### Calculated change in volume per atom, density of states near the Fermi level and distance to the site's neighbours for point defects in crystals that contain nitrogen

This table holds the change in volume per atom, density of states near the Fermi level and distance to the site's neighbours of 6 point defects in crystals that contain nitrogen, calculated with HSE12s in the unnamed plane-wave code.

| crystal | crystal structure | defect | change in volume (%) | DOS within 0.4 eV of the Fermi level (states/eV per atom) | mean distance to neighbours (Å) |
|---|---|---|---|---|---|
| TiN | rock salt | Ba-doped, cell of 54 atoms | 4.213 | 0.30 | 2.39 |
| WN | WC type | Cd-doped, cell of 36 atoms | 2.036 | 0.30 | 2.32 |
| Hf4InN3 | P6_3/mmc | C-doped, cell of 48 atoms | 0.340 | 0.19 | 2.24 |
| B7P2N5 | R3m | 3.57% Si | 0.034 | 0.07 | 1.77 |
| Ti2InN | P6_3/mmc | Sn-doped, cell of 32 atoms | -0.134 | 0.38 | 2.99 |
| NbN | WC type | Fe-doped, cell of 36 atoms | -0.614 | 0.08 | 2.25 |

The distance to the site's neighbours ranges from 1.77 Å for B7P2N5 with 3.57% Si to 2.99 Å for Sn-doped Ti2InN. As a rule in this table, a higher density of states near the Fermi level goes together with a larger distance to the site's neighbours. I note C-doped Hf4InN3 against Fe-doped NbN as an exception: the density of states near the Fermi level is 0.19 states/eV per atom vs. 0.08 states/eV per atom, so the density of states near the Fermi level of C-doped Hf4InN3 is higher, while its distance to the site's neighbours, 2.24 Å, is smaller than the 2.25 Å I get for Fe-doped NbN.